# Mean nearest-neighbour distance, density and band gap of crystals of space group Pnnm that contain sulfur

Each row is one of 6 crystals of space group Pnnm that contain sulfur. The columns give the mean nearest-neighbour distance, density and band gap. These were calculated in Quantum ESPRESSO with PBEsol.

```
crystal  mean nearest-neighbour distance (Å)  density (g/cm³)  band gap (eV)
Ba2SO                                 2.7547            5.047            2.0
CuS2                                  2.1576            4.489            0.0
VS2                                   2.3117            4.105            0.0
RuS2                                  2.2671            6.107            0.7
FeS2                                  2.1921            5.115            0.9
MnS2                                  2.2071            4.893            0.0
```

Ba2SO and FeS2 are close in density (5.047 g/cm³ and 5.115 g/cm³). They are far apart in band gap (2.0 eV and 0.9 eV). The density and the band gap tend to rise together. A higher density mostly goes with a larger band gap. The tendency does not hold for RuS2 and Ba2SO. The density of RuS2 is higher (6.107 g/cm³, against 5.047 g/cm³ for Ba2SO). Its band gap is smaller (0.7 eV, against 2.0 eV). With PBEsol, band gaps usually come out smaller than measured.